We calculated the elastic constant C11 and minimum optical phonon frequency for 15 crystals that contain gallium, using PBEsol in VASP 6.6.1, and collected the results in the table that follows.

| crystal | C11 (GPa) | min. optical phonon at Γ (cm⁻¹) |
|---|---|---|
| Al2GaBi3 (P3m1) | 76.2 | 27.93 |
| Al3GaBiAs3 (R3m) | 107.1 | 32.43 |
| Ga4Sb2AsP (P3m1) | 107.9 | 33.45 |
| Li2MgGa (P6_3/mmc) | 70.3 | 36.23 |
| Ga2HgTe4 (I-4) | 45.3 | 42.23 |
| Ga2SbP (P3m1) | 113.8 | 47.82 |
| LaGa3 (Cu3Au type) | 117.2 | 52.55 |
| Sc2GaInSe6 (R3) | 102.8 | 60.85 |
| AlGa3P2N2 (P3m1) | 192.2 | 64.40 |
| AlGa2InAs4 (I-42m) | 98.9 | 64.96 |
| Al2GaAsN2 (P3m1) | 200.7 | 68.94 |
| AlGaSe3 (R32) | 127.0 | 70.08 |
| Ga4C3 (R-3m) | 324.3 | 96.00 |
| LuGaO3 (R3c) | 315.0 | 123.05 |
| V2Ga (I4/mmm) | 256.2 | 216.54 |

Ga4C3 comes out with the highest elastic constant C11 in the table, 324.3 GPa, while Ga2HgTe4 has the lowest, 45.3 GPa. The minimum optical phonon frequency and the elastic constant C11 go the same way on the whole, in that the higher the one, the higher the other, as a rule rather than without fail. The tendency does not hold for every pair. AlGa2InAs4 has the higher minimum optical phonon frequency (64.96 cm⁻¹ against 47.82 cm⁻¹ for Ga2SbP), yet its elastic constant C11 of 98.9 GPa is lower than that of Ga2SbP, at 113.8 GPa.